Computed mean nearest-neighbour distance and entropy at 298 K for a set of crystals of space group I4mm

Listed below are 9 crystals of space group I4mm together with their mean nearest-neighbour distance and entropy at 298 K, as calculated with PBEsol in VASP 6.6.1. It should be kept in mind that the mean atomic mass follows from the formula alone and is not a computed result.

```
crystal,mean nearest-neighbour distance (Å),mean atomic mass (u),entropy at 298 K (J/(K·mol of atoms))
K3NaMg4Sb4,3.11,60.4,39
KNa3Mg4Sb4,3.02,57.7,39
K4Mg4Sb3P,3.01,54.2,38
K4Li4TeS3,2.77,34.0,32
Sr4H4Br3Cl,2.69,52.5,29
WSiGe,2.63,94.9,26
MoSiGe,2.62,65.6,24
VSiGe,2.58,50.6,24
ZrIrSi3,2.43,73.5,31
```

The 3 crystals that contain magnesium have a mean entropy at 298 K of 39 J/(K·mol of atoms), the others one of 28 J/(K·mol of atoms). The entropy at 298 K and the mean nearest-neighbour distance broadly go together: where the entropy at 298 K is higher, the mean nearest-neighbour distance is usually larger as well. One exception is ZrIrSi3: its entropy at 298 K of 31 J/(K·mol of atoms) is higher than that of WSiGe (26 J/(K·mol of atoms)), but its mean nearest-neighbour distance, 2.43 Å, is smaller than the 2.63 Å of WSiGe.